In the unnamed code, with PBE+D3(BJ), the density of states near the Fermi level, mean nearest-neighbour distance and formation energy were calculated for 8 crystals that contain niobium, and the table reports the results. From the formula alone follows the mean atomic mass, which is therefore not a calculated quantity.

| crystal | structure | mean atomic mass (u) | DOS within 0.2 eV of the Fermi level (states/eV per atom) | mean nearest-neighbour distance (Å) | formation energy (eV/atom) |
|---|---|---|---|---|---|
| NbReSe2S2 | P-6m2 | 83.53 | 0.7 | 2.489 | -0.6165 |
| LiNbNCl | P-6m2 | 37.33 | 0.5 | 2.238 | -0.9624 |
| YNbTe2Se2 | P-6m2 | 99.16 | 1.0 | 2.812 | -0.7772 |
| NbWTeSe3 | P3m1 | 106.88 | 0.7 | 2.597 | -0.5589 |
| NbWTe4 | Cm | 131.19 | 0.5 | 2.732 | -0.2500 |
| NbInSe2S2 | Pm | 71.63 | 0.3 | 2.521 | -0.6345 |
| NbMoS4 | Cm | 52.85 | 0.5 | 2.417 | -1.0915 |
| NbSnS4 | P-3m1 | 56.64 | 0.4 | 2.522 | -0.7963 |

Of all entries, NbWTe4 shows the highest formation energy and NbMoS4 the lowest, with -0.2500 eV/atom and -1.0915 eV/atom respectively. Crystals with a higher formation energy mostly have a higher mean atomic mass as well. With a formation energy of -0.6165 eV/atom, NbReSe2S2 exceeds YNbTe2Se2 (-0.7772 eV/atom) in this respect, yet the mean atomic mass of NbReSe2S2, 83.53 u, is lower than that of YNbTe2Se2, 99.16 u.